# Minimum direct gaps for a set of crystals that contain lithium

The table below lists the minimum direct gaps of 19 crystals that contain lithium, as calculated with PBEsol in GPAW. The calculations start from structures that had already been relaxed at the PBE level. The mean atomic mass is included for reference. It is derived from the composition, not calculated.

| crystal | structure | mean atomic mass (u) | minimum direct gap (eV) |
|---|---|---|---|
| LiMg6InO8 | P4/mmm | 25 | 2.6 |
| Li2BrCl | P4/mmm | 32 | 5.3 |
| LiSbO2 | R-3m | 40 | 1.1 |
| Li2TaPO6 | P4/m | 32 | 2.7 |
| Li2ZnCdP2 | R3m | 42 | 0.8 |
| KLiH2O2 | Pm | 13 | 3.0 |
| Li2AgF3 | C2/m | 30 | 2.0 |
| LiNbTeO6 | R3 | 36 | 2.4 |
| LiNiPO4 | R-3 | 23 | 1.5 |
| Li2CO3 | P6_3/m | 12 | 5.3 |
| Li5TiP3 | C2/c | 19 | 0.8 |
| Li5HfP3 | C2/c | 34 | 1.1 |
| Li2AgBr3 | C2/m | 60 | 2.6 |
| Li2SnN2 | P-3m1 | 32 | 2.0 |
| LiCuO | I4/mmm | 29 | 1.7 |
| Li2TiWO6 | Pmm2 | 34 | 1.9 |
| NaLiTa2O6 | Cmmm | 49 | 2.7 |
| LiNbMoO6 | R3 | 32 | 2.5 |
| Li2NbSbO6 | R-3 | 32 | 3.1 |

The mean atomic mass does not appear to follow the minimum direct gap in any systematic way for the crystals listed here. The 5 crystals that contain phosphorus have a mean minimum direct gap of 1.4 eV, against 2.7 eV for the remaining entries.